**Calculated density of states near the Fermi level and work function of films that contain tungsten**

Ran 12 films that contain tungsten in SIESTA with LDA. The table lists the resulting density of states near the Fermi level and work function. Geometry came from an earlier relaxation with PBEsol, not with the method used here.

| crystal | crystal structure | film | DOS within 0.2 eV of the Fermi level (states/eV per atom) | work function (eV) |
|---|---|---|---|---|
| NbWO4(010) | Cmmm | 7.0 Å | 0.48 | 5.524 |
| AgW4(110) | I4/mmm | 6.8 Å | 0.96 | 5.002 |
| WMo(010) | Cmmm | 6.7 Å | 0.82 | 4.771 |
| WMo2(001) | Cmcm | 11.1 Å | 0.75 | 4.496 |
| W3Si5Ge(010) | Fmm2 | 6.8 Å | 0.68 | 4.490 |
| WSi2(110) | I4/mmm | 11.3 Å | 0.45 | 4.438 |
| TaWN2(11-20) | P3m1 | 9.1 Å | 0.43 | 4.280 |
| WMoC(001) | P2_1/c | 6.0 Å | 0.72 | 4.214 |
| WMo5(100) | P2/m | 8.1 Å | 0.76 | 3.869 |
| WMoN2(110) | Pmm2 | 9.1 Å | 0.67 | 3.853 |
| TiW2(0001) | CdI2 type | 16.5 Å | 1.01 | 3.828 |
| ZrWC2(11-20) | – | 9 Å, W at the surface | 0.55 | 3.675 |

The density of states near the Fermi level of TiW2(0001) is the highest here, 1.01 states/eV per atom. That of TaWN2(11-20) is the lowest, 0.43 states/eV per atom. No clear link between density of states near the Fermi level and work function in this table.